Using GPAW at the RPBE+D3 level, we calculated the band gaps of 6 crystals that contain chlorine. The values are listed below. Before these calculations, all structures were relaxed using PBEsol. Unlike the other columns, the mean atomic mass was not calculated. It is fixed by the formula of each crystal.

| crystal | mean atomic mass (u) | band gap (eV) |
|---|---|---|
| Na4MgCdCl8 (P2/m) | 36.59 | 4.3 |
| Na2CdCl4 (Pbam) | 42.88 | 4.0 |
| AgCl (wurtzite) | 71.66 | 1.4 |
| SICl (R-3) | 64.80 | 1.3 |
| IClO (R-3) | 59.45 | 1.1 |
| SeICl (R-3) | 80.44 | 1.1 |

The mean band gap is 1.2 eV among the 3 crystals that contain iodine and 3.2 eV among the remainder. There is a general tendency for the band gap to fall as the mean atomic mass rises: a higher mean atomic mass mostly goes with a smaller band gap. The trend does not hold everywhere. Compare AgCl and IClO, with a mean atomic mass of 71.66 u and 59.45 u respectively. Although AgCl has the higher mean atomic mass, its band gap of 1.4 eV is larger than the 1.1 eV found for IClO.